**Data for sheets that contain nitrogen: band gap, mean nearest-neighbour distance and density of states near the Fermi level**

Below are 7 sheets that contain nitrogen with their band gap, mean nearest-neighbour distance and density of states near the Fermi level. All values are calculated, with LDA in SIESTA 5.4.2.

| crystal | form | band gap (eV) | mean nearest-neighbour distance (Å) | DOS within 0.2 eV of the Fermi level (states/eV per atom) |
|---|---|---|---|---|
| Bi3N4 | single layer | 0.0 | 2.330 | 0.56 |
| WIN | single layer | 0.0 | 2.301 | 0.57 |
| NbWI2N2 | 2 layers | 0.0 | 2.296 | 0.42 |
| WBrN | single layer | 0.0 | 2.223 | 0.49 |
| WNCl | single layer | 0.0 | 2.169 | 0.45 |
| NbWN2Cl2 | 2 layers | 0.0 | 2.164 | 0.29 |
| MoBiN3 | single layer | 0.0 | 1.962 | 0.09 |

No crystal here has a mean nearest-neighbour distance above that of Bi3N4 (2.330 Å) or below that of MoBiN3 (1.962 Å). In most pairs of crystals, the one with the larger mean nearest-neighbour distance also has the higher density of states near the Fermi level. The tendency does not hold for Bi3N4 and WIN. The mean nearest-neighbour distance of Bi3N4 is larger (2.330 Å against 2.301 Å), but its density of states near the Fermi level (0.56 states/eV per atom) is lower than that of WIN (0.57 states/eV per atom).